# Reading a table of density of states near the Fermi level and work function for single layers

Here we look at 8 single layers. For each one, the density of states near the Fermi level and work function were computed with rSCAN, using GPAW, and the results are collected in the table. The geometry of each crystal comes from an earlier relaxation with PBE+D3(BJ), a separate method.

\begin{tabular}{lrr}
\hline
crystal & DOS within 0.2 eV of the Fermi level (states/eV per atom) & work function (eV) \\
\hline
TiTe2 & 0.4 & 4.91 \\
ZrTe2 & 0.3 & 4.99 \\
TaTe2 & 0.9 & 5.01 \\
Ge2P2Te & 0.4 & 5.06 \\
TiSe2 & 0.3 & 5.48 \\
Ta2PdS6 & 0.1 & 5.65 \\
NbMoSe4 & 0.6 & 5.68 \\
NbWS4 & 0.4 & 6.10 \\
\hline
\end{tabular}

Knowing the work function of a crystal in this table tells you little about its density of states near the Fermi level.